For 9 films with (11-20) faces, the density of states near the Fermi level and work function were calculated with PBE, using GPAW 26.7.0. The values are collected below.

```
crystal	crystal structure	film	DOS within 0.2 eV of the Fermi level (states/eV per atom)	work function (eV)
NbVN2(11-20)	P-6m2	7.2 Å	0.681	4.0
Pd2TeSe(11-20)	P-6m2	4.1 Å	1.186	4.5
LuScBiSb(11-20)	–	9 Å, Bi at the surface	0.293	4.0
Ti2GaAs3(11-20)	P-6m2	3.6 Å	1.033	4.9
W3Mo2N5(11-20)	–	7 Å, Mo at the surface	0.543	4.2
Ti2PBr(11-20)	P-6m2	6.7 Å	1.017	3.7
TaSiC2(11-20)	P3m1	4.8 Å	0.313	4.2
Ti2BrN(11-20)	P-6m2	6.2 Å	0.934	3.5
Ni4As2IBr(11-20)	–	8 Å, Br at the surface	0.791	5.2
```

Sorted by density of states near the Fermi level, the crystals show no clear pattern in their work functions. No crystal here has a density of states near the Fermi level above that of Pd2TeSe(11-20), which is 1.186 states/eV per atom, and none has one below that of LuScBiSb(11-20), which is 0.293 states/eV per atom. Split by whether they contain titanium, the crystals give mean densities of states near the Fermi level of 0.995 states/eV per atom (the 3 that do) and 0.635 states/eV per atom (the rest).